# Calculated volume per atom and elastic constant C33 for crystals of space group P-3m1

Below are the volume per atom and elastic constant C33 of 10 crystals of space group P-3m1. All values were calculated with r2SCAN+rVV10 using the unnamed code.

| crystal | volume per atom (Å³) | C33 (GPa) |
|---|---|---|
| SnPb2I6 | 41.8 | 19.41 |
| Sc4GeTe7 | 29.5 | 45.01 |
| In2SeS | 27.9 | 35.93 |
| VCrTe4 | 25.9 | 44.10 |
| Ga2SeS | 23.1 | 35.69 |
| ScAlCu2O4 | 11.2 | 498.94 |
| AlGaCu2O4 | 10.3 | 570.85 |
| FeH2O2 | 8.1 | 80.52 |
| MgH2O2 | 7.8 | 79.71 |
| NiH2O2 | 7.5 | 80.98 |

Of all entries, SnPb2I6 has the largest volume per atom, at 41.8 Å³, and NiH2O2 the smallest, at 7.5 Å³. In most cases, the crystals whose elastic constant C33 is higher have a smaller volume per atom. One exception is Sc4GeTe7: its elastic constant C33 is higher than that of Ga2SeS (45.01 GPa against 35.69 GPa), yet its volume per atom is larger (29.5 Å³ against 23.1 Å³).